For 14 crystals that contain aluminium, the density and mean nearest-neighbour distance were calculated with rSCAN, using VASP. The results are given in the following table. Values of the mean atomic mass were taken from the chemical formula and did not come from the calculations.

\begin{tabular}{lrrrr}
\hline
crystal & structure & density (g/cm³) & mean atomic mass (u) & mean nearest-neighbour distance (Å) \\
\hline
AlCuIrRu & P4mm & 12.2 & 96 & 2.53 \\
AlPb & P4/mmm & 7.8 & 117 & 3.23 \\
Al2Ru & Fddd & 6.2 & 52 & 2.57 \\
AlNi & CsCl type & 6.1 & 43 & 2.48 \\
ScAlInN3 & P3m1 & 5.9 & 38 & 2.17 \\
Al10WMo & P312 & 5.0 & 46 & 2.73 \\
LiAl2Pd & Heusler & 5.0 & 42 & 2.62 \\
AlAs & rock salt & 4.7 & 51 & 2.63 \\
Al3In2As3P2 & R3m & 4.1 & 60 & 2.46 \\
Al3InO4 & Amm2 & 3.9 & 32 & 1.93 \\
Al2GaSbP2 & Imm2 & 3.7 & 51 & 2.43 \\
Be5Al4Fe2 & C2/m & 3.6 & 24 & 2.29 \\
GaAlP2 & P-4m2 & 3.2 & 40 & 2.36 \\
Al3GaP4 & P-43m & 2.8 & 34 & 2.37 \\
\hline
\end{tabular}

The mean atomic mass and the mean nearest-neighbour distance tended to rise together: where the mean atomic mass was higher, the mean nearest-neighbour distance was usually larger as well. A comparison of AlCuIrRu and Al10WMo gave a contrary result: AlCuIrRu had a higher mean atomic mass (96 u, against 46 u for Al10WMo), but its mean nearest-neighbour distance was smaller (2.53 Å, against 2.73 Å). Al3In2As3P2 and LiAl2Pd also departed from the tendency: the mean atomic mass of Al3In2As3P2 was higher (60 u compared with 42 u), but its mean nearest-neighbour distance (2.46 Å) was smaller than the mean nearest-neighbour distance of LiAl2Pd (2.62 Å). The mean nearest-neighbour distance ranged from 1.93 Å for Al3InO4 to 3.23 Å for AlPb.